Calculated values of density and volume per atom for a set of crystals of space group P4_2/nmc

For this table we calculated the density and volume per atom of 13 crystals of space group P4_2/nmc, using PET-OMat-S+D3(BJ) as implemented in UPET. Keep in mind that the mean atomic mass comes from the chemical formula, not from the calculations.

| crystal | density (g/cm³) | mean atomic mass (u) | volume per atom (Å³) |
|---|---|---|---|
| TiO2 | 4.5 | 26.6 | 9.9 |
| SiS2 | 2.5 | 30.7 | 20.4 |
| ZrO2 | 6.0 | 41.1 | 11.3 |
| GeS2 | 3.5 | 45.6 | 21.6 |
| SnO2 | 7.2 | 50.2 | 11.7 |
| Zn3P2 | 4.8 | 51.6 | 18.0 |
| CsScCl4 | 2.4 | 53.3 | 37.1 |
| SnS2 | 4.0 | 60.9 | 25.2 |
| CsInCl4 | 2.9 | 64.9 | 37.8 |
| HfO2 | 10.6 | 70.2 | 11.0 |
| CsLuCl4 | 3.2 | 74.9 | 38.9 |
| HfSe2 | 8.0 | 112.1 | 23.4 |
| HgI2 | 6.3 | 151.5 | 40.1 |

Of all entries, TiO2 has the smallest volume per atom and HgI2 the largest, at 9.9 Å³ and 40.1 Å³ respectively. Crystals with a larger volume per atom tend to have a higher mean atomic mass as well, though not in every case. The trend does not hold for GeS2 and HfO2. GeS2 has a larger volume per atom than HfO2 (21.6 Å³ and 11.0 Å³). Its mean atomic mass of 45.6 u is still lower than the 70.2 u of HfO2.